# Bromine-doped crystals that contain selenium: distance to the site's neighbours and change in volume per atom from calculation

The table below lists the distance to the site's neighbours and change in volume per atom of 11 bromine-doped crystals that contain selenium, all calculated with PBEsol in VASP 6.6.1.

| crystal | crystal structure | defect | mean distance to neighbours (Å) | change in volume (%) |
|---|---|---|---|---|
| Zn2TeSe | P2 | Br-doped, cell of 24 atoms | 2.89 | -0.400 |
| TiSn3Se2S6 | Cm | Br-doped, cell of 24 atoms | 2.84 | 0.776 |
| Mg6TeSe3S2 | P3m1 | Br-doped, cell of 48 atoms | 2.76 | 0.854 |
| Mg2Zn2SeS3 | P3m1 | Br-doped, +1.6% biaxial strain in the (0001) plane, cell of 32 atoms | 2.67 | 1.068 |
| Pb2SeS | P4/mmm | Br-doped, cell of 32 atoms | 3.20 | 1.331 |
| GeSb2Te2Se2 | R-3m | Br-doped, cell of 28 atoms | 3.14 | 1.661 |
| Cd8SeS7 | Cmmm | Br-doped, cell of 32 atoms | 2.87 | 1.722 |
| Se | P3_221 | Br-doped, cell of 27 atoms | 2.83 | 1.977 |
| ZnCd2SeS2 | Imm2 | Br-doped, cell of 30 atoms | 2.78 | 2.201 |
| MgHgSe2 | P6_3mc | Br-doped, cell of 32 atoms | 2.94 | 2.279 |
| Ta4SeS | P4mm | Br-doped, cell of 24 atoms | 3.11 | 14.271 |

Of all the crystals listed, Br-doped Ta4SeS has the largest change in volume per atom (14.271 %) and Br-doped Zn2TeSe the smallest change in volume per atom (-0.400 %). As far as this table goes, distance to the site's neighbours and change in volume per atom appear unrelated.